# Table of bulk modulus and Young's modulus for a set of crystals of space group C2

The following table gives calculated values for 9 crystals of space group C2. The bulk modulus and Young's modulus were computed with MACE-MPA-0, and all runs were performed with MACE 0.3.16.

```
crystal	bulk modulus (GPa)	Young's modulus (GPa)
TaGaAs	200	216.76
Si2CO6	90	163.57
YScTa2O8	156	151.04
LaYNb2O8	120	126.26
LaYSi2O7	121	124.12
Al8Cu3Rh	117	112.15
Sn3Pb2C5	81	101.75
SiGe5Sn2Pb2	40	44.62
CuAuSi4Sn4	61	35.68
```

The highest bulk modulus in the table belongs to TaGaAs (200 GPa), the lowest to SiGe5Sn2Pb2 (40 GPa). In general, the higher the bulk modulus, the higher the Young's modulus, with some exceptions. This does not hold for LaYSi2O7 and Si2CO6. The bulk modulus is 121 GPa for LaYSi2O7 and 90 GPa for Si2CO6, while the Young's modulus is 124.12 GPa and 163.57 GPa, so the Young's modulus of LaYSi2O7 is lower.